# Computed values of change in volume per atom, distance to the site's neighbours and maximum gap near the Fermi level for point defects in crystals that contain silicon

I used the unnamed code with r2SCAN to calculate the change in volume per atom, distance to the site's neighbours and maximum gap near the Fermi level for 8 point defects in crystals that contain silicon. The table gives the values I obtained.

| crystal | crystal structure | defect | change in volume (%) | mean distance to neighbours (Å) | max. gap near the Fermi level (eV) |
|---|---|---|---|---|---|
| Mg2Si | antifluorite | Cu-doped, cell of 48 atoms | -1.072 | 2.6757 | 0.4 |
| Si9Sn | R3m | Sb-doped, cell of 40 atoms | -0.372 | 2.5611 | 0.4 |
| SiSn | zinc blende | As-doped, cell of 32 atoms | -0.723 | 2.4998 | 0.3 |
| Si7Ge3 | Imm2 | 6.67% As | -0.172 | 2.4516 | 0.7 |
| SiC | P3m1 | Ge-doped, cell of 70 atoms | 2.311 | 2.1749 | 1.8 |
| HfSiO4 | I4_1/amd | 25% V | -2.548 | 2.1237 | 1.1 |
| ZrSiO4 | I4_1/a | Sb-doped, cell of 48 atoms | 2.924 | 1.9591 | 2.7 |
| Mg2SiGeN4 | P2_1 | Al-doped, cell of 32 atoms | 0.266 | 1.9191 | 3.6 |

The distance to the site's neighbours and the maximum gap near the Fermi level mostly move in opposite directions: when the distance to the site's neighbours is larger, the maximum gap near the Fermi level is usually smaller. For Cu-doped Mg2Si and As-doped SiSn, the relation is reversed. The distance to the site's neighbours of Cu-doped Mg2Si is larger (2.6757 Å against 2.4998 Å), but its maximum gap near the Fermi level is larger (0.4 eV against 0.3 eV). I found the largest maximum gap near the Fermi level for Al-doped Mg2SiGeN4, at 3.6 eV, while the smallest belongs to As-doped SiSn, at 0.3 eV.